Calculated mean nearest-neighbour distances for crystals of space group R3m

Listed here are 11 crystals of space group R3m with their mean nearest-neighbour distances. These are calculated values, obtained with PBE in Quantum ESPRESSO, not measurements. The mean atomic mass listed here follows from the formula alone and is not an output of the calculations.

```
crystal     mean atomic mass (u)  mean nearest-neighbour distance (Å)
Al2GaInP4                   45.3                                 2.40
Cu2IBr                      83.5                                 2.52
VNiF                        42.9                                 2.21
Li2IBr                      55.2                                 2.61
Cd4SnTeSe4                 101.2                                 2.89
InBSb2                      92.3                                 2.45
In5Sb4P                    109.2                                 2.78
AlCoCu2                     53.3                                 2.52
KScTeS                      60.9                                 2.87
Si3Ge4Sn2C                  62.4                                 2.37
GeSn4Te4Se                 113.7                                 3.00
```

- The mean nearest-neighbour distance ranges from 2.21 Å for VNiF to 3.00 Å for GeSn4Te4Se.
- Broadly, the mean atomic mass follows the mean nearest-neighbour distance: a larger mean nearest-neighbour distance mostly goes with a higher mean atomic mass.
- Compare Li2IBr with InBSb2: the mean nearest-neighbour distance of Li2IBr is larger (2.61 Å against 2.45 Å), while its mean atomic mass is lower (55.2 u against 92.3 u). This runs against the tendency.
- Another case that does not follow the tendency involves AlCoCu2 and Si3Ge4Sn2C. With 2.52 Å, the mean nearest-neighbour distance of AlCoCu2 is larger than the 2.37 Å of Si3Ge4Sn2C, while the mean atomic mass of AlCoCu2 is lower, 53.3 u against 62.4 u.